Calculated defect formation energy, maximum shift of a host atom and density of states near the Fermi level of point defects in crystals that contain silicon

For 9 point defects in crystals that contain silicon I ran PBEsol calculations in the unnamed code. The table shows the resulting defect formation energy, maximum shift of a host atom and density of states near the Fermi level.

```
crystal,crystal structure,defect,defect formation energy (eV),max. shift of a host atom (Å),DOS within 0.4 eV of the Fermi level (states/eV per atom)
LaSi2,I4_1/amd,"Si vacancy, cell of 29 atoms",-0.585,0.151,0.5
ZrHfTi2Si8,Cm,"Ti-on-Si antisite (site 2 of 6), cell of 24 atoms",0.054,0.207,0.3
NiSi,Pmmn,"Ni vacancy, cell of 31 atoms",0.822,0.053,0.3
TiSi,Cmmm,"Si vacancy, cell of 31 atoms",1.039,0.059,0.7
W4Si5Ge3,Cm,"H interstitial, cell of 37 atoms",1.136,0.195,0.2
LaMnSi2,Cmcm,"Si vacancy (3-fold site), cell of 31 atoms",1.343,0.132,0.6
NiPtSi2,Pmc2_1,"Ni vacancy, cell of 31 atoms",1.873,0.182,0.3
Si4Ge3SnC2,Cm,"Ge interstitial, cell of 31 atoms",1.895,1.478,0.1
YAlRu3Si,P-6m2,"Ru-on-Al antisite, cell of 36 atoms",1.986,0.043,0.9
```

The Ge interstitial in Si4Ge3SnC2 has the largest maximum shift of a host atom in the table at 1.478 Å, and the Ru-on-Al antisite in YAlRu3Si has the smallest maximum shift of a host atom at 0.043 Å. The density of states near the Fermi level and the maximum shift of a host atom run against each other fairly well: a higher density of states near the Fermi level mostly means a smaller maximum shift of a host atom, with some exceptions. I'd point to the Si vacancy in LaSi2 and the Ni vacancy in NiSi as one exception. The density of states near the Fermi level is 0.5 states/eV per atom for the Si vacancy in LaSi2 and 0.3 states/eV per atom for the Ni vacancy in NiSi, while the maximum shift of a host atom is 0.151 Å for the Si vacancy in LaSi2 and 0.053 Å for the Ni vacancy in NiSi, so the maximum shift of a host atom of the Si vacancy in LaSi2 is larger despite its higher density of states near the Fermi level.

These are neutral defects. Their energies are for atoms exchanged with the pure elements.